Comparing crystals of space group Ibam by mean nearest-neighbour distance, band gap and density

For each of 15 crystals of space group Ibam, the table gives the mean nearest-neighbour distance, band gap and density, computed with r2SCAN using the unnamed code.

```
crystal,mean nearest-neighbour distance (Å),band gap (eV),density (g/cm³)
K2NaAlAs2,2.8716,1.65,2.837
Rb2MnS2,2.8090,2.07,3.211
K2GeAs2,2.8401,1.14,3.233
ZnSiO3,1.6829,4.04,3.374
Cs2MnS2,2.8962,2.03,3.826
K2PbAs2,2.9851,0.79,4.068
Ti,2.7436,0.00,4.596
NaAlHg2As2,2.6547,0.00,6.722
Lu2Ni3Si5,2.3662,0.00,7.708
Lu2Fe3Si5,2.3952,0.00,7.768
Lu2Co3Si5,2.3599,0.00,7.843
Lu2Ru3Si5,2.4882,0.00,8.355
Mo,2.5599,0.00,10.006
Ta8Ni3Pt,2.5506,0.00,15.736
W,2.6134,0.00,18.734
```

Where the density is higher, the band gap is usually smaller. One pair that breaks the pattern is ZnSiO3 and K2NaAlAs2. Although ZnSiO3 has a higher density (3.374 g/cm³, compared with 2.837 g/cm³ for K2NaAlAs2), its band gap is larger (4.04 eV, compared with 1.65 eV).